The table below gives the volume per atom, density and band gap of 8 crystals of space group P4/mmm, calculated with PBEsol+D3 in GPAW 26.7.0. Mean atomic masses are derived from the formulas and are not outputs of the calculations. As is common for PBEsol+D3, the calculated band gaps are likely smaller than measured ones. Calculations of this kind do not show whether all of these crystals can be made, and some of them exist only on paper.

```json
[
  {"crystal": "CsKICl", "mean atomic mass (u)": 83.6, "volume per atom (Å³)": 44.45, "density (g/cm³)": 3.1, "band gap (eV)": 3.95},
  {"crystal": "K2SrH2Br2", "mean atomic mass (u)": 46.8, "volume per atom (Å³)": 30.52, "density (g/cm³)": 2.5, "band gap (eV)": 2.75},
  {"crystal": "AgAu", "mean atomic mass (u)": 152.4, "volume per atom (Å³)": 16.67, "density (g/cm³)": 15.2, "band gap (eV)": 0.00},
  {"crystal": "LaInN2", "mean atomic mass (u)": 70.4, "volume per atom (Å³)": 15.47, "density (g/cm³)": 7.6, "band gap (eV)": 0.00},
  {"crystal": "BaCaSn2O6", "mean atomic mass (u)": 51.1, "volume per atom (Å³)": 13.33, "density (g/cm³)": 6.4, "band gap (eV)": 1.43},
  {"crystal": "CaSn2PbO6", "mean atomic mass (u)": 58.1, "volume per atom (Å³)": 13.09, "density (g/cm³)": 7.4, "band gap (eV)": 1.78},
  {"crystal": "SrCaSn2O6", "mean atomic mass (u)": 46.1, "volume per atom (Å³)": 13.02, "density (g/cm³)": 5.9, "band gap (eV)": 1.73},
  {"crystal": "MgZnO2", "mean atomic mass (u)": 30.4, "volume per atom (Å³)": 9.39, "density (g/cm³)": 5.4, "band gap (eV)": 1.64}
]
```

As a rule, the band gap is smaller where the density is higher, though the trend is not strict. The trend does not hold for CaSn2PbO6 and MgZnO2. Although CaSn2PbO6 has a higher density (7.4 g/cm³ versus 5.4 g/cm³), its band gap is larger, at 1.78 eV compared with 1.64 eV. Among these crystals, AgAu has the highest density (15.2 g/cm³) and K2SrH2Br2 the lowest (2.5 g/cm³).